Maximum gap near the Fermi level and distance to the site's neighbours of point defects in crystals that contain lead from calculation

Here we gather the calculated maximum gap near the Fermi level and distance to the site's neighbours of 14 point defects in crystals that contain lead. Every value was obtained with r2SCAN using VASP.

```
crystal	crystal structure	defect	max. gap near the Fermi level (eV)	mean distance to neighbours (Å)
Ca3PbO	Pm-3m	Cl-doped, cell of 35 atoms	0.221	2.68
Pb4Te3Se	P4/mmm	16.7% Sb	0.297	3.23
Pb2SeS	P4/nmm	12.5% P	0.396	2.93
SnPbTeS	R3m	As-doped, cell of 28 atoms	0.418	3.00
MgPbSeS	P-6m2	25% Al, +1.6% biaxial strain in the (0001) plane	0.597	2.73
PbTiO3	P4mm	As-doped, cell of 30 atoms	0.739	2.40
MgPbSe2	R-3m	Sb-doped, cell of 28 atoms	0.787	2.87
ZrTiPb2O6	P4mm	In-doped, cell of 30 atoms	0.856	2.30
PbTe	rock salt	Sb-doped, cell of 32 atoms	0.859	3.18
Pb3O4	Pbam	Sn-doped, cell of 28 atoms	1.259	2.11
Pb2SO5	C2/m	12.5% In	1.310	2.44
Si4PbC5	I-4	20% N	2.551	1.95
Li2GePbS4	I-42m	Si-doped, cell of 32 atoms	2.638	2.13
PbO	–	6.25% Al, sheet	2.984	1.77
```

Pb4Te3Se with 16.7% Sb stands out with a distance to the site's neighbours of 3.23 Å, the largest in the table, while the distance to the site's neighbours of PbO with 6.25% Al, at 1.77 Å, is the smallest. Crystals with a larger distance to the site's neighbours tend to have a smaller maximum gap near the Fermi level, although this is a tendency rather than a strict rule. A counterexample is provided by Sb-doped PbTe, whose distance to the site's neighbours of 3.18 Å is larger than the 2.68 Å of Cl-doped Ca3PbO, while its maximum gap near the Fermi level (0.859 eV) is nevertheless larger than the 0.221 eV of Cl-doped Ca3PbO. Averaged over the 3 crystals that contain tellurium, the distance to the site's neighbours comes to 3.14 Å. The remaining crystals give a mean of 2.39 Å. Although Sn-doped Pb3O4 and Si-doped Li2GePbS4 hardly differ in distance to the site's neighbours (2.11 Å and 2.13 Å), they are clearly apart in maximum gap near the Fermi level, the values being 1.259 eV for Sn-doped Pb3O4 and 2.638 eV for Si-doped Li2GePbS4.